This table brings together 20 point defects in crystals that contain zinc and their maximum gap near the Fermi level, distance to the site's neighbours and change in volume per atom. The numbers come from r2SCAN calculations run in VASP 6.6.1.

| crystal | crystal structure | defect | max. gap near the Fermi level (eV) | mean distance to neighbours (Å) | change in volume (%) |
|---|---|---|---|---|---|
| CaZn3O4 | R3m | 25% F | 0.80 | 2.172 | 7.3 |
| ZnN2O6 | Pa-3 | As-doped, cell of 36 atoms | 3.29 | 1.641 | 3.7 |
| MgZnSe2 | R-3m | In-doped, cell of 28 atoms | 0.69 | 2.770 | 2.3 |
| Zn2SiGeP4 | I-4 | Sn-doped, cell of 32 atoms | 1.44 | 2.474 | 2.3 |
| ZnTe | P6_422 | Cd-doped, cell of 24 atoms | 0.92 | 2.832 | 1.7 |
| CaZn2P2 | P-3m1 | Se-doped, cell of 30 atoms | 1.14 | 2.667 | 1.7 |
| ZnCd3Se4 | P-43m | Hg-doped, cell of 32 atoms | 0.99 | 2.681 | 1.6 |
| ZnSnO3 | R3c | Cd-doped, cell of 40 atoms | 1.87 | 2.158 | 1.5 |
| ZnCdSe2 | P3m1 | Al-doped, cell of 32 atoms | 1.05 | 2.469 | 1.5 |
| Zn5Se2S3 | R3m | 6.67% Ga | 1.56 | 2.522 | 1.4 |
| ZnCd3Te4 | P-43m | Ga-doped, cell of 32 atoms | 0.91 | 2.783 | 1.4 |
| ZnSiAsP | Cc | Ge-doped, cell of 32 atoms | 1.44 | 2.379 | 0.6 |
| Zn2CdO3 | Cm | 8.33% Mn | 0.38 | 2.023 | 0.6 |
| ZnS | P6_3mc | 6.25% P | 2.41 | 2.313 | 0.1 |
| ZnCdO2 | P3m1 | 25% Mg | 0.64 | 2.008 | 0.0 |
| Zn4HgTe5 | I-4 | Cd-doped, cell of 40 atoms | 1.34 | 2.822 | 0.0 |
| ZnCd3O4 | P-43m | Mg-doped, cell of 32 atoms | 0.33 | 1.977 | 0.0 |
| ZnO | P6_3mc | 6.25% Cu | 0.32 | 1.982 | -0.2 |
| Li4Zn4As3P | P-43m | Cu-doped, cell of 24 atoms | 1.22 | 2.496 | -1.3 |
| ZnCdTe2 | P3m1 | 25% As | 0.90 | 2.546 | -6.7 |

We looked for a connection between the change in volume per atom and the distance to the site's neighbours in these data, but there is no clear one. Of all the crystals in the table, Cd-doped ZnTe has the largest distance to the site's neighbours at 2.832 Å, while As-doped ZnN2O6 has the smallest distance to the site's neighbours at 1.641 Å.